The table lists density, mean nearest-neighbour distance, minimum direct gap and formation energy for 13 crystals of four elements. All values were calculated with LDA in SIESTA.

```
crystal     structure  density (g/cm³)  mean nearest-neighbour distance (Å)  minimum direct gap (eV)  formation energy (eV/atom)
Ba2TaBiO6         R-3             8.26                                 2.15                    2.498                       −2.98
Na3TaNb2O9       Amm2             5.32                                 2.03                    2.318                       −2.95
SrCaSn2O6      P4/mmm             5.88                                 2.17                    2.257                       −2.49
MgZn2SeS2       I-4m2             3.98                                 2.35                    2.137                       −1.04
YSc2Ga2N5         R3m             5.94                                 2.19                    1.329                       −1.66
CuAg2PS4          I-4             4.83                                 2.20                    1.306                       −0.31
MgCdSn2O4          Pm             5.70                                 2.07                    1.146                       −1.68
Cs2MgAsI         Ima2             4.12                                 3.03                    0.999                       −1.06
HfSn3Se6S2       P3m1             6.21                                 2.66                    0.809                       −0.68
Na2MgZnAs2      P-4m2             3.91                                 2.72                    0.619                       −0.55
AlGaIn3N5         R3m             6.33                                 2.00                    0.439                       −0.67
Na2Zn2TeC        Pmm2             4.41                                 2.34                    0.305                        0.12
Cu2ZnSnS4         I-4             4.80                                 2.28                    0.267                       −0.60
```

The density ranges from 3.91 g/cm³ for Na2MgZnAs2 to 8.26 g/cm³ for Ba2TaBiO6. Most pairs of crystals follow one pattern. The one with the higher density has the smaller mean nearest-neighbour distance. One exception is HfSn3Se6S2 against Na3TaNb2O9. HfSn3Se6S2 has the higher density (6.21 g/cm³ against 5.32 g/cm³), but its mean nearest-neighbour distance is larger: 2.66 Å against 2.03 Å. LDA usually gives volumes slightly smaller than measured. Densities are then slightly too high.